In this section we compare 9 point defects in crystals that contain gold. With PBE in VASP 6.6.1, we calculate their distance to the site's neighbours and density of states near the Fermi level, which the table lists.

```
crystal    crystal structure                      defect  mean distance to neighbours (Å)  DOS within 0.4 eV of the Fermi level (states/eV per atom)
Be5Au                  F-43m                       5% Si                             2.23                                                      0.174
GaAu                    Pnma                      25% Pt                             2.80                                                      0.263
AuPd                    R-3m  Cu-doped, cell of 32 atoms                             2.83                                                      0.624
Au3Pt3Mo2               P4mm                    16.7% Zn                             2.85                                                      1.464
ZnAu               CsCl type  Ag-doped, cell of 32 atoms                             2.86                                                      0.247
CuAuSnBi                P3m1  Sb-doped, cell of 36 atoms                             2.87                                                      0.392
Mg3Au               P6_3/mmc  Cu-doped, cell of 32 atoms                             2.91                                                      0.313
LuInAu2              Heusler  Cd-doped, cell of 32 atoms                             2.99                                                      0.389
Ag2Au              CdI2 type                      25% In                             3.04                                                      0.295
```

In this table, the density of states near the Fermi level and the distance to the site's neighbours show no clear relation. Of all the crystals here, Ag2Au with 25% In shows the largest distance to the site's neighbours, at 3.04 Å, while Be5Au with 5% Si shows the smallest distance to the site's neighbours, at 2.23 Å.